Listed below are the band gaps of 8 crystals that contain boron, as calculated with r2SCAN+rVV10 using the unnamed code. The mean atomic mass is given for reference and is derived from the chemical formula alone.

```json
[
  {"crystal": "LiBH4 (P6_3mc)", "mean atomic mass (u)": 3.63, "band gap (eV)": 7.24},
  {"crystal": "LiBH4 (Ama2)", "mean atomic mass (u)": 3.63, "band gap (eV)": 5.75},
  {"crystal": "BN (zinc blende)", "mean atomic mass (u)": 12.41, "band gap (eV)": 4.95},
  {"crystal": "BN (R3m)", "mean atomic mass (u)": 12.41, "band gap (eV)": 4.63},
  {"crystal": "MgB4 (Pnma)", "mean atomic mass (u)": 13.51, "band gap (eV)": 0.44},
  {"crystal": "CrB2 (AlB2 type)", "mean atomic mass (u)": 24.54, "band gap (eV)": 0.00},
  {"crystal": "ZrB2 (AlB2 type)", "mean atomic mass (u)": 37.61, "band gap (eV)": 0.00},
  {"crystal": "ZrB2 (P6/mmm)", "mean atomic mass (u)": 37.61, "band gap (eV)": 0.00}
]
```

In general, a higher mean atomic mass is accompanied by a smaller band gap.